### Fermi velocity and formation energy calculated for crystals that contain zirconium

Using VASP, the Fermi velocity and formation energy were calculated at the r2SCAN level for 14 crystals that contain zirconium, and the values are summarised in the following table.

```
crystal  structure  mean Fermi velocity (×10⁵ m/s)  formation energy (eV/atom)
ZrTl        P4/nmm                           3.418                        0.02
ZrNbAu2       Amm2                           2.891                       −0.25
ZrNbNi2         Pm                           1.979                       −0.27
ZrTiGe         R3m                           2.325                       −0.29
ZrNbSi2       Pmmm                           5.526                       −0.42
ZrTaSiC        R3m                           4.013                       −0.59
ZrHfSi2     P4/mmm                           4.198                       −0.68
ZrSi     rock salt                           4.658                       −0.75
ZrGe     rock salt                           5.061                       −0.85
ZrWN2         R-3m                           6.227                       −0.92
Zr2AsN      P4/mmm                           7.583                       −1.05
ZrMoN2      P4/mmm                           5.059                       −1.08
ZrMoN2        R-3m                           4.919                       −1.11
ZrHfCN         R3m                           8.785                       −1.62
```

At 8.785 ×10⁵ m/s, the Fermi velocity of ZrHfCN is the highest in the set. The lowest value, 1.979 ×10⁵ m/s, belongs to ZrNbNi2. The formation energy broadly decreases as the Fermi velocity increases across the table. ZrNbSi2 and ZrSi depart from this pattern: with 5.526 ×10⁵ m/s against 4.658 ×10⁵ m/s, ZrNbSi2 has the higher Fermi velocity, yet its formation energy of −0.42 eV/atom is higher than the −0.75 eV/atom found for ZrSi. Separating the table into the 5 crystals that contain nitrogen and the others gives mean Fermi velocities of 6.515 ×10⁵ m/s and 3.785 ×10⁵ m/s respectively.